## On the Debye temperature, longitudinal speed of sound and elastic constant C44 of crystals that contain rhodium

The table below lists the Debye temperature, longitudinal speed of sound and elastic constant C44 of 13 crystals that contain rhodium, all calculated at the PET-OMat-S level with UPET 0.3.1.

| crystal | elastic Debye temperature (K) | longitudinal speed of sound (km/s) | C44 (GPa) |
|---|---|---|---|
| PtRhPb4 (I422) | 138.35 | 2.756 | 12.4 |
| Al3Rh (P6_3/mmc) | 433.08 | 6.373 | 41.8 |
| CuRh (WC type) | 363.54 | 5.146 | 49.4 |
| CuRh2Sn (Heusler) | 333.52 | 4.921 | 94.8 |
| Ni2Rh (CdI2 type) | 471.43 | 5.930 | 96.6 |
| TiMnRhGe (F-43m) | 482.34 | 6.168 | 98.1 |
| Al3NiCuRh (P4mm) | 463.85 | 6.108 | 103.2 |
| TaMnAlRh (F-43m) | 453.43 | 5.848 | 114.3 |
| PdRh3 (Cu3Au type) | 401.67 | 5.460 | 132.2 |
| AlRhRuW (P4mm) | 432.36 | 5.744 | 147.1 |
| Rh2WMo (P4/mmm) | 434.75 | 5.809 | 176.7 |
| TaCo2Rh (P4/mmm) | 455.96 | 5.715 | 178.7 |
| TaRh6W (P4/mmm) | 441.04 | 5.724 | 186.1 |

Taken as a whole, the table shows the longitudinal speed of sound increasing with the Debye temperature, albeit not in every case. The tendency does not hold for TaCo2Rh and Al3Rh. Although the Debye temperature of TaCo2Rh is higher (455.96 K as against 433.08 K), its longitudinal speed of sound of 5.715 km/s is lower than the 6.373 km/s of Al3Rh. No crystal in the table exceeds Al3Rh in longitudinal speed of sound (6.373 km/s), and none falls below PtRhPb4 (2.756 km/s).